Using VASP 6.6.1 with PBEsol, I obtained the maximum shift of a host atom and defect formation energy of 20 point defects in crystals that contain oxygen, listed in the table below.

```
crystal     crystal structure                                               defect  max. shift of a host atom (Å)  defect formation energy (eV)
SiGeO4                P-42_1m                  Si-on-Ge antisite, cell of 24 atoms                          0.082                        -2.978
AlAuO2                   R-3m                         Au vacancy, cell of 27 atoms                          0.074                         0.112
SiGeSn2O8                  C2                    Ge interstitial, cell of 25 atoms                          0.805                         0.768
SiSn3O8                  Cmmm                     H interstitial, cell of 25 atoms                          0.283                         0.932
AlInCdO4                 Imma                    Al interstitial, cell of 29 atoms                          1.578                         0.942
LiCoO2                   R-3m                    Li interstitial, cell of 29 atoms                          0.417                         1.127
MgGa2O4                spinel                     O interstitial, cell of 29 atoms                          0.675                         1.995
SrBi2O6                 P-31m                  Sr-on-Bi antisite, cell of 27 atoms                          0.253                         2.397
KPd2O3                   R-3m           Pd vacancy (6-fold site), cell of 23 atoms                          0.464                         2.539
CaIrO3                   Cmcm            O vacancy (5-fold site), cell of 29 atoms                          0.115                         3.251
AlGaIn2O6                  R3                  In-on-Al antisite, cell of 40 atoms                          0.223                         3.877
ZnCdW2O8                   P2            O vacancy (site 2 of 4), cell of 23 atoms                          0.769                         4.902
IrWO5                    Amm2                   Ir-on-W antisite, cell of 28 atoms                          0.505                         5.291
Al2SiO5                  Pnnm            O vacancy (site 2 of 4), cell of 31 atoms                          0.321                         5.780
CsInO2               P6_3/mmc                    In interstitial, cell of 33 atoms                          1.182                         6.249
HfTiAl4O10               Amm2  O vacancy (next to 3 Al and 1 Ti), cell of 47 atoms                          0.074                         6.491
BaSnO3       cubic perovskite                         Ba vacancy, cell of 39 atoms                          0.119                         8.946
LiTa2AgO6                  R3           Ta vacancy (site 2 of 2), cell of 39 atoms                          1.174                        13.168
TaNbO5                   Amm2                         Nb vacancy, cell of 27 atoms                          1.376                        15.376
Zr2HfTiO8               I-42m                         Zr vacancy, cell of 23 atoms                          0.345                        16.584
```

The H interstitial in SiSn3O8 and the Al interstitial in AlInCdO4 have nearly the same defect formation energy (0.932 eV and 0.942 eV), but clearly different maximum shifts of a host atom (0.283 Å and 1.578 Å). For these crystals, knowing the defect formation energy says little about the maximum shift of a host atom. I find a mean maximum shift of a host atom of 0.994 Å for the 3 crystals that contain indium, and 0.462 Å for the rest. Each defect is neutral. Atoms added or removed are exchanged with the pure elements, and the energies are given on that basis.